Films with (100) faces that contain carbon: work function, density of states near the Fermi level and mean nearest-neighbour distance

The work function, density of states near the Fermi level and mean nearest-neighbour distance given here for 20 films with (100) faces that contain carbon are results of r2SCAN calculations carried out with VASP 6.6.1.

\begin{tabular}{lrrrrr}
\hline
crystal & crystal structure & film & work function (eV) & DOS within 0.2 eV of the Fermi level (states/eV per atom) & mean nearest-neighbour distance (Å) \\
\hline
Si7C(100) & C2/m & 7.5 Å & 4.954 & 0.31 & 2.06 \\
Hf6CN5(100) & C2/m & 13.5 Å & 1.998 & 0.24 & 2.21 \\
Ti3CN2(100) & C2/m & 13.5 Å & 3.518 & 0.34 & 2.06 \\
RuC2(100) & Pmmn & 3.8 Å & 4.772 & 0.78 & 1.60 \\
YNi2B2C(100) & I4/mmm & 7.0 Å & 4.070 & 0.45 & 1.83 \\
Nb2CN(100) & Imm2 & 8.9 Å & 4.018 & 0.56 & 2.14 \\
TiMoC(100) & I-4m2 & 8.5 Å & 4.004 & 0.71 & 2.04 \\
Sc3CoC4(100) & Immm & 8.5 Å & 3.975 & 0.53 & 1.84 \\
WMoC(100) & Pca2\_1 & 6.0 Å & 4.244 & 0.62 & 2.07 \\
Si2GeSnC2(100) & I-4m2 & 6.9 Å & 4.579 & 0.22 & 2.00 \\
YC2(100) & I4/mmm & 7.2 Å & 3.125 & 0.30 & 1.69 \\
Si4SnC(100) & Imm2 & 7.1 Å & 5.053 & 0.27 & 2.15 \\
Hf2SiC(100) & Imm2 & 4.6 Å & 3.974 & 0.65 & 2.17 \\
SiC(100) & Pmma & 6.0 Å & 4.403 & 0.18 & 1.74 \\
LuNi2B2C(100) & I4/mmm & 5.1 Å & 4.224 & 0.51 & 1.82 \\
Mo2SiC(100) & Pmn2\_1 & 6.0 Å & 4.476 & 0.42 & 2.09 \\
Nb3MoCN2(100) & I4mm & 4.4 Å & 3.468 & 0.48 & 2.11 \\
Nb2C(100) & Pnma & 5.4 Å & 3.310 & 0.93 & 2.12 \\
Ta2W2CN3(100) & Imm2 & 7.3 Å & 4.697 & 0.44 & 2.12 \\
Si3GeC2(100) & I-4m2 & 4.9 Å & 5.077 & 0.28 & 1.95 \\
\hline
\end{tabular}

The mean nearest-neighbour distance ranges from 1.60 Å for RuC2(100) to 2.21 Å for Hf6CN5(100). No clear relation between the work function and the mean nearest-neighbour distance is seen in this table. Despite almost equal values of work function, 4.772 eV for RuC2(100) and 4.697 eV for Ta2W2CN3(100), the mean nearest-neighbour distance is 1.60 Å for the one and 2.12 Å for the other.